The table lists the volume per atom and density of 9 crystals that contain tungsten, calculated with LDA in VASP. Unlike the other columns, the mean atomic mass comes from the formula alone.

```
crystal       structure  volume per atom (Å³)  density (g/cm³)  mean atomic mass (u)
W2TeS3             P3m1                 18.73             8.74                 98.58
WS2                 R3m                 17.18             7.99                 82.65
Nb2W3Mo            P3m1                 15.92            14.48                138.88
CrGa4Fe2WGe4      I-42m                 14.67             8.65                 76.41
TaCuIr3W            R3m                 14.59            19.06                167.50
WMoSi2Ge2          C2/m                 13.91             9.57                 80.20
Sr2CdWO6           I4/m                 13.17             7.15                 56.75
HfWO5                Pm                 12.43             8.44                 63.19
ZrHf2WO8          P-4m2                 10.27            10.24                 63.34
```

As a tendency, a higher mean atomic mass goes with a larger volume per atom. For TaCuIr3W and WS2 the order is different: TaCuIr3W has the higher mean atomic mass (167.50 u versus 82.65 u), while its volume per atom (14.59 Å³) is smaller than that of WS2 (17.18 Å³). Densities calculated with LDA are usually a little high, because its volumes are slightly smaller than measured.